The table lists maximum atomic spin moment, maximum shift of a host atom, defect formation energy and density of states near the Fermi level for 8 nitrogen interstitials. All values are calculated with PBEsol in the unnamed code.

```
crystal  crystal structure                            defect  max. spin moment of an atom (μB)  max. shift of a host atom (Å)  defect formation energy (eV)  DOS within 0.4 eV of the Fermi level (states/eV per atom)
Fe2Ni                 Immm  N interstitial, cell of 28 atoms                             2.557                          0.139                        -0.415                                                      1.067
Co3W              P6_3/mmc  N interstitial, cell of 25 atoms                             0.239                          0.188                         0.778                                                      0.906
TaCo6W               P-6m2  N interstitial, cell of 25 atoms                             0.294                          0.205                         0.307                                                      0.887
Fe7Pt                Im-3m  N interstitial, cell of 33 atoms                             2.643                          0.315                        -0.225                                                      0.843
Fe                     bcc  N interstitial, cell of 33 atoms                             2.254                          0.330                         0.123                                                      0.933
CoS2                  Pa-3  N interstitial, cell of 25 atoms                             0.000                          0.512                         3.630                                                      0.653
FeP                   Pnma  N interstitial, cell of 33 atoms                             0.463                          0.524                         2.648                                                      0.457
Nb3CrS6             P6_322  N interstitial, cell of 41 atoms                             2.353                          0.891                         1.844                                                      0.294
```

On the whole, the higher the defect formation energy, the lower the density of states near the Fermi level. The N interstitial in Co3W and the N interstitial in Fe7Pt go against this. The N interstitial in Co3W has the higher defect formation energy (0.778 eV against -0.225 eV) but a higher density of states near the Fermi level (0.906 states/eV per atom against 0.843 states/eV per atom).

The same holds for the N interstitial in CoS2 against the N interstitial in Nb3CrS6, where the defect formation energy is higher for the N interstitial in CoS2 (3.630 eV against 1.844 eV) while the density of states near the Fermi level is higher (0.653 states/eV per atom against 0.294 states/eV per atom). The N interstitial in CoS2 tops the table in defect formation energy with 3.630 eV, and the N interstitial in Fe2Ni comes last with -0.415 eV.